## Films that contain phosphorus and their density of states near the Fermi level, work function, band gap and surface energy

This table covers density of states near the Fermi level, work function, band gap and surface energy for 10 films that contain phosphorus. The numbers come from calculations. They were run in GPAW 26.7.0 with r2SCAN.

| crystal | crystal structure | film | DOS within 0.2 eV of the Fermi level (states/eV per atom) | work function (eV) | band gap (eV) | surface energy (J/m²) |
|---|---|---|---|---|---|---|
| NbAsP(100) | C2/m | 7.9 Å | 0.269 | 3.822 | 0.00 | 2.167 |
| MoP2(010) | Cmc2_1 | 22.3 Å | 0.195 | 4.870 | 0.00 | 1.364 |
| NbP(11-20) | WC type | 4.9 Å | 0.979 | 4.376 | 0.00 | 2.352 |
| MoP(11-20) | WC type | 6.4 Å | 0.705 | 4.604 | 0.00 | 2.485 |
| AlP(10-10) | NiAs type | 12.4 Å | 0.138 | 5.861 | 0.00 | 1.157 |
| Ru2P(111) | antifluorite | 9.5 Å | 1.256 | 4.777 | 0.00 | 1.878 |
| In2AsP(11-20) | R-3m | 3.9 Å | 0.208 | 4.683 | 0.00 | 0.487 |
| LuCoCuP2(100) | I-4m2 | 3.8 Å | 0.287 | 4.531 | 0.00 | 1.184 |
| MoAsP(010) | Cmc2_1 | 22.9 Å | 0.236 | 4.842 | 0.00 | 1.073 |
| TaNbAsP(010) | Imm2 | 8.5 Å | 0.644 | 4.682 | 0.00 | 2.701 |

The density of states near the Fermi level tends to follow the surface energy. Crystals whose surface energy is higher mostly have a density of states near the Fermi level that is higher. Not every pair fits. TaNbAsP(010) has the higher surface energy, 2.701 J/m² compared with 1.878 J/m² for Ru2P(111). Its density of states near the Fermi level, 0.644 states/eV per atom, is lower than the 1.256 states/eV per atom of Ru2P(111). MoP2(010) and MoAsP(010) break the tendency too. MoP2(010) has the higher surface energy, with 1.364 J/m² against 1.073 J/m². Yet its density of states near the Fermi level is lower. It is 0.195 states/eV per atom, against 0.236 states/eV per atom for MoAsP(010). 3 of the crystals contain niobium. Their mean surface energy is 2.407 J/m². For the others it is 1.375 J/m².